Point defects in crystals that contain silicon: distance to the site's neighbours, substitution energy and density of states near the Fermi level

Here we collect calculated values of the distance to the site's neighbours, substitution energy and density of states near the Fermi level for 6 point defects in crystals that contain silicon. Every value comes from r2SCAN+D3(BJ)-ATM calculations run in the unnamed code.

\begin{tabular}{lrrrrr}
\hline
crystal & crystal structure & defect & mean distance to neighbours (Å) & substitution energy (eV) & DOS within 0.4 eV of the Fermi level (states/eV per atom) \\
\hline
NbSiC2 & P6\_3mc & N-doped, cell of 32 atoms & 1.9755 & -1.9 & 0.36 \\
ThCu2Si2 & I4/mmm & La-doped, cell of 25 atoms & 3.1699 & -0.2 & 0.25 \\
TaW2Si6 & C2/m & V-doped, cell of 45 atoms & 2.5862 & 0.0 & 0.22 \\
WSiC2 & P3m1 & Al-doped, cell of 48 atoms & 1.9969 & 0.0 & 0.32 \\
PdPtSi2 & P2\_1/m & In-doped, −3\% biaxial strain in the (010) plane, cell of 32 atoms & 2.7061 & 0.4 & 0.20 \\
Si3Ge2C & Cm & B-doped, cell of 36 atoms & 1.6846 & 0.5 & 0.06 \\
\hline
\end{tabular}

- The substitution energy and the density of states near the Fermi level tend to move in opposite directions: a higher substitution energy mostly goes with a lower density of states near the Fermi level.
- Compare Al-doped WSiC2 with La-doped ThCu2Si2. The substitution energy is 0.0 eV for Al-doped WSiC2 and −0.2 eV for La-doped ThCu2Si2, so Al-doped WSiC2 has the higher substitution energy, but its density of states near the Fermi level is higher: 0.32 states/eV per atom against 0.25 states/eV per atom.
- For the substitution energy, the extremes are B-doped Si3Ge2C (0.5 eV) and N-doped NbSiC2 (−1.9 eV), the former being the highest and the latter the lowest.

The defects are neutral, and their energies refer to atoms exchanged with the pure elements.